Calculated maximum gap near the Fermi level and maximum atomic spin moment for point defects in crystals that contain aluminium

The table lists the maximum gap near the Fermi level and maximum atomic spin moment of 8 point defects in crystals that contain aluminium. I calculated all values with PBE in SIESTA. I took the structures from an earlier relaxation with LDA.

| crystal | crystal structure | defect | max. gap near the Fermi level (eV) | max. spin moment of an atom (μB) |
|---|---|---|---|---|
| Al2AsP | P-4m2 | P vacancy, cell of 63 atoms | 1.2 | 0.126 |
| Al2CoO4 | spinel | O vacancy, cell of 27 atoms | 0.2 | 2.558 |
| Al5GaN6 | Cm | Al vacancy (site 5 of 5), cell of 35 atoms | 3.1 | 0.543 |
| GaAlN2 | P3m1 | Al vacancy, cell of 35 atoms | 2.4 | 0.657 |
| AlBN2 | P-4m2 | N vacancy, −1.2% biaxial strain in the (001) plane, cell of 63 atoms | 2.0 | 0.187 |
| Al2O3 | R-3 | Sn-doped, cell of 40 atoms | 4.0 | 0.310 |
| AlInO3 | R3c | Al vacancy, cell of 39 atoms | 2.7 | 0.338 |
| AlP | zinc blende | P vacancy, cell of 31 atoms | 1.5 | 0.137 |

Of the crystals in the table, Sn-doped Al2O3 has the largest maximum gap near the Fermi level, at 4.0 eV, and the O vacancy in Al2CoO4 has the smallest maximum gap near the Fermi level, at 0.2 eV. Knowing the maximum atomic spin moment of a crystal in this set says little about its maximum gap near the Fermi level.